The table lists the longitudinal speed of sound, elastic constant C44 and lattice parameter a of 10 crystals of space group P4/nmm that contain bismuth. All values were calculated with PET-OMat-S in UPET.

```
crystal,longitudinal speed of sound (km/s),C44 (GPa),a (Å)
NbSiBi,4.79,96.31,3.742
LaFeBiO,3.59,13.74,3.999
LiBeBi,2.93,13.55,4.213
ZrInCuBi,3.64,19.59,4.244
SmBiTe,3.16,21.07,4.444
ThBi2,2.92,17.87,4.534
ThBiTe,3.20,24.82,4.536
CaLiBi,3.42,25.36,4.630
InBi,2.51,16.81,4.891
KMgBi,2.84,9.85,4.960
```

NbSiBi has the highest longitudinal speed of sound in the table, 4.79 km/s. The lowest longitudinal speed of sound belongs to InBi, with 2.51 km/s. As a rule, the longitudinal speed of sound is lower in the crystals whose lattice parameter a is larger. The rule is not strict. CaLiBi has a larger lattice parameter a than LiBeBi (4.630 Å against 4.213 Å). Yet its longitudinal speed of sound is higher: 3.42 km/s against 2.93 km/s.